The Young's modulus, band gap and bulk modulus shown for these 8 crystals with the spinel structure that contain oxygen are calculated values, obtained with PBE in SIESTA. Mean atomic masses are fixed by the formula alone and are not outputs of the calculations.

```
crystal  mean atomic mass (u)  Young's modulus (GPa)  band gap (eV)  bulk modulus (GPa)
MgRh2O4                    42                    134           1.06               164.8
Sc2CdO4                    38                    146           2.74               139.7
Mg2SnO4                    33                    165           1.73               136.4
MgIr2O4                    68                    113           1.08               173.4
Cd2SnO4                    58                     97           0.00               126.3
Li2MoO4                    25                     91           3.75                65.0
Mg2SiO4                    20                    276           4.53               165.8
Rb2MoO4                    47                     47           4.28                37.4
```

A higher bulk modulus generally goes with a higher Young's modulus here, although individual crystals may not follow it. One pair that goes against it is MgIr2O4 and Mg2SnO4. Although MgIr2O4 has the higher bulk modulus, 173.4 GPa compared with 136.4 GPa, its Young's modulus of 113 GPa is lower than the 165 GPa of Mg2SnO4. MgRh2O4 and Mg2SiO4 have nearly the same bulk modulus, 164.8 GPa and 165.8 GPa, yet their Young's moduli differ clearly: 134 GPa against 276 GPa.